**Calculated bulk modulus, mean nearest-neighbour distance and Poisson's ratio of crystals that contain gallium**

For 13 crystals that contain gallium, SevenNet calculations at the SevenNet-l3i5 level give the bulk modulus, mean nearest-neighbour distance and Poisson's ratio shown below.

\begin{tabular}{lrrrr}
\hline
crystal & structure & bulk modulus (GPa) & mean nearest-neighbour distance (Å) & Poisson's ratio \\
\hline
ScAlGaInO6 & R3 & 183.64 & 1.969 & 0.305 \\
Al2Ga4As3P3 & P3m1 & 66.55 & 2.416 & 0.285 \\
Ga4In4SbAs6P & Pm & 50.15 & 2.548 & 0.289 \\
GaBiO3 & P6\_3/mmc & 148.74 & 2.038 & 0.363 \\
Sc2GaN3 & P-3m1 & 190.64 & 2.208 & 0.318 \\
Ga3InCu4O8 & P-3m1 & 147.38 & 1.911 & 0.350 \\
AlGa3In2Sb3As3 & P1 & 47.70 & 2.592 & 0.309 \\
GaAlSb2 & P4/mmm & 61.03 & 2.873 & 0.348 \\
GaSbTe3 & Cc & 12.56 & 2.705 & 0.325 \\
GaCuHg2S4 & Aem2 & 59.64 & 2.381 & 0.354 \\
LaGaAu2O4 & C2/m & 99.91 & 2.059 & 0.379 \\
Y6AlGaN8 & C2/m & 173.67 & 2.344 & 0.314 \\
ScGaO3 & P6\_3cm & 175.96 & 1.983 & 0.308 \\
\hline
\end{tabular}

The mean nearest-neighbour distance is mostly smaller where the bulk modulus is higher. Compare Sc2GaN3 with Ga3InCu4O8. With 190.64 GPa, Sc2GaN3 has the higher bulk modulus (against 147.38 GPa), yet its mean nearest-neighbour distance of 2.208 Å is larger than the 1.911 Å of Ga3InCu4O8.